Each row is one of 7 crystals of space group C2/c that contain nitrogen. The columns give the band gap, lattice parameter a and lattice parameter b. These are calculated values (LDA, SIESTA).

| crystal | band gap (eV) | a (Å) | b (Å) |
|---|---|---|---|
| HfTi2N3 | 0.00 | 5.255 | 9.1153 |
| Sc2AlN3 | 0.35 | 5.267 | 9.2013 |
| TiTaNbN3 | 0.00 | 5.286 | 9.1349 |
| ZrTi2N3 | 0.00 | 5.287 | 9.1659 |
| Sc2GaN3 | 0.82 | 5.319 | 9.3054 |
| ZrTaNbN3 | 0.00 | 5.473 | 9.2795 |
| Sc2InN3 | 1.24 | 5.507 | 9.5508 |

Compare the lattice parameter b and lattice parameter a columns. Mostly, where the lattice parameter b is larger, the lattice parameter a is larger too. Take Sc2AlN3 and TiTaNbN3. The lattice parameter b of Sc2AlN3 is larger (9.2013 Å vs. 9.1349 Å), but its lattice parameter a is smaller (5.267 Å vs. 5.286 Å). This goes against the trend. Going down a group gives this series: Sc2AlN3 9.2013 Å, Sc2GaN3 9.3054 Å, Sc2InN3 9.5508 Å. The lattice parameter b grows with every step.

Expect the LDA band gaps to be somewhat smaller than measured values.